**Notes on Poisson's ratio and effective electron mass of crystals of two elements**

I used SIESTA 5.4.2 with PBE to calculate the Poisson's ratio and effective electron mass of the 6 crystals of two elements in this table.

```
crystal,structure,Poisson's ratio,electron mass (mₑ)
ZnO,zinc blende,0.38,0.147
Hf3N4,Fd-3m,0.31,0.264
LiBr,rock salt,0.22,0.332
GaF3,R-3c,0.14,0.523
MnF2,P4_2/mnm,0.37,0.567
ZrO2,P4_2/nmc,0.37,0.789
```

I see no clear relation between Poisson's ratio and effective electron mass in this table. Of all entries, ZnO comes out with the highest Poisson's ratio (0.38). The lowest Poisson's ratio is that of GaF3, at 0.14.